The following volume per atom, formation energy and minimum direct gap values were obtained from unnamed-code calculations with HSE06. The set comprised 10 crystals of space group R-3. The mean atomic mass was not a result of the calculations. It followed from the chemical formula.

\begin{tabular}{lrrrr}
\hline
crystal & volume per atom (Å³) & mean atomic mass (u) & formation energy (eV/atom) & minimum direct gap (eV) \\
\hline
SnPb3O6 & 14.29 & 84 & -1.08 & 2.56 \\
Ba2TaBiO6 & 15.69 & 76 & -2.58 & 3.64 \\
ZnGeSe3 & 24.13 & 75 & -0.32 & 0.81 \\
MgGeSe3 & 22.34 & 67 & -0.56 & 0.79 \\
La2ScInO6 & 13.61 & 53 & -3.11 & 6.14 \\
ZrCdO3 & 13.26 & 50 & -2.56 & 4.96 \\
ZnGeS3 & 20.49 & 47 & -0.41 & 2.06 \\
In2CdSiO6 & 11.33 & 47 & -1.74 & 3.10 \\
CaSnO3 & 13.35 & 41 & -2.30 & 5.15 \\
Sc6TeO12 & 11.32 & 31 & -3.22 & 5.57 \\
\hline
\end{tabular}

As a rule, where the formation energy was higher, the minimum direct gap was smaller. The trend did not hold for CaSnO3 compared with Ba2TaBiO6. Although CaSnO3 had the higher formation energy (−2.30 eV/atom versus −2.58 eV/atom), its minimum direct gap (5.15 eV) was larger than that of Ba2TaBiO6 (3.64 eV). The minimum direct gap was largest for La2ScInO6 (6.14 eV) and smallest for MgGeSe3 (0.79 eV).